# Calculated volume per atom, formation energy and density of crystals that contain arsenic

For 9 crystals that contain arsenic, the volume per atom, formation energy and density given below were obtained from LDA calculations performed with SIESTA 5.4.2.

| crystal | structure | volume per atom (Å³) | formation energy (eV/atom) | density (g/cm³) |
|---|---|---|---|---|
| Cu2PbAsP | P4mm | 19.8 | 0.17 | 7.4 |
| In4BSb3As2 | R3m | 28.2 | 0.09 | 5.8 |
| GaAuAsP | R3m | 21.3 | 0.05 | 7.3 |
| In4SbAsN2 | Pmm2 | 22.1 | 0.02 | 6.4 |
| In4SbAs2N | Pm | 25.4 | -0.08 | 6.1 |
| AlIn2Sb2As | I-4m2 | 30.1 | -0.15 | 5.3 |
| Ga4Sb2AsP | Cm | 24.7 | -0.19 | 5.3 |
| Ga2In2As3P | Pm | 24.3 | -0.27 | 5.3 |
| AlGa2As2N | I-4m2 | 18.2 | -0.32 | 5.0 |

There is a tendency for the density to increase along with the formation energy: crystals with a higher formation energy mostly have a higher density. An exception is In4BSb3As2: its formation energy (0.09 eV/atom) is higher than that of In4SbAsN2 (0.02 eV/atom), yet its density (5.8 g/cm³) is lower than that of In4SbAsN2 (6.4 g/cm³). The density ranges from 5.0 g/cm³ for AlGa2As2N to 7.4 g/cm³ for Cu2PbAsP. The present calculations give no indication of whether every crystal considered can be synthesised. Some exist only as hypothetical structures.